## Young's modulus and bulk modulus for a set of crystals of space group Pmm2

This section collects Young's modulus and bulk modulus for 13 crystals of space group Pmm2. The values are results of MACE-MPA-0+D3(BJ) calculations carried out with MACE 0.3.16.

| crystal | Young's modulus (GPa) | bulk modulus (GPa) |
|---|---|---|
| TaNb3Sb4 | 195 | 168 |
| BeCd2HgTe4 | 38 | 46 |
| ZnSn3O4 | 45 | 42 |
| KLaZr2O6 | 178 | 142 |
| Al2Ga4Sb3P3 | 88 | 71 |
| CaZn3O4 | 73 | 111 |
| Zn2Cd2GeSnO8 | 130 | 140 |
| AlGaIn2Sb3As | 56 | 52 |
| ZrHfSeO3 | 111 | 91 |
| La2HSe2I | 61 | 46 |
| Al3In3Sb5As | 56 | 54 |
| BeCd2HgSe4 | 45 | 53 |
| BeCd2HgS4 | 53 | 61 |

Among these crystals, TaNb3Sb4 has the highest Young's modulus (195 GPa), while BeCd2HgTe4 has the lowest (38 GPa). There is a general tendency for the bulk modulus to be higher in crystals whose Young's modulus is higher. Against this trend, La2HSe2I has a higher Young's modulus than BeCd2HgS4 (61 GPa versus 53 GPa), and still the bulk modulus of La2HSe2I is lower: 46 GPa against 61 GPa. Among the entries, 3 contain beryllium. Their mean Young's modulus is 45 GPa, compared with 99 GPa for the rest. The series BeCd2HgS4 53 GPa, BeCd2HgSe4 45 GPa, BeCd2HgTe4 38 GPa replaces one element by the next one down the same group, and the Young's modulus decreases with every step. The results here do not indicate whether every crystal listed can be made. Several may exist only on paper.